Calculated Debye temperature, elastic constant C11 and elastic constant C13 of crystals of three elements

The table below lists 20 crystals of three elements with their Debye temperature, elastic constant C11 and elastic constant C13. All values were calculated with PBEsol in VASP.

```
crystal    structure  elastic Debye temperature (K)  C11 (GPa)  C13 (GPa)
NaAgCl2          R3m                            107      34.76         21
CuAuI2           R3m                            126      56.11         39
Hg5Te2Se3        R3m                            140      69.64         33
NbCu3Se4       I-42m                            172      88.02         68
CuPtSb2        P-3m1                            222     149.07         73
Pb6SeS5        P-3m1                            227     100.04         46
GaCuTe2        I-42d                            233      79.16         44
ZnIn2S4          I-4                            250      50.61         27
AlGa2Sb3       I-4m2                            263      98.11         38
SrCa2As2       P-3m1                            264      71.98         29
CoAg2Sn2       P-6m2                            284     173.98         71
Cd6SeS5        P-3m1                            294     128.20         61
YTiGa         P4/nmm                            313     116.59         55
Nb2SN       P6_3/mmc                            321     179.89        184
Rb2Hf2O5      P4/mmm                            336     188.23         47
Li3BrCl2      I4/mmm                            358      62.40         19
HgAs2O6        P-31m                            361     298.93         77
TaNbP2        P4/mmm                            418     307.66         52
SrFe2P2       I4/mmm                            451     240.89         66
Ti3GaN2     P6_3/mmc                            694     363.62        129
```

If you compare pairs of crystals, the one with the higher elastic constant C11 mostly also has the higher Debye temperature. Not every pair follows this. For CuPtSb2 the elastic constant C11 is 149.07 GPa and the Debye temperature is 222 K. For Li3BrCl2 they are 62.40 GPa and 358 K. So the higher elastic constant C11 here comes with the lower Debye temperature. Averaged over the 4 crystals that contain copper, the Debye temperature is 188 K, compared with 318 K for the rest. The Debye temperature ranges from 107 K for NaAgCl2 up to 694 K for Ti3GaN2.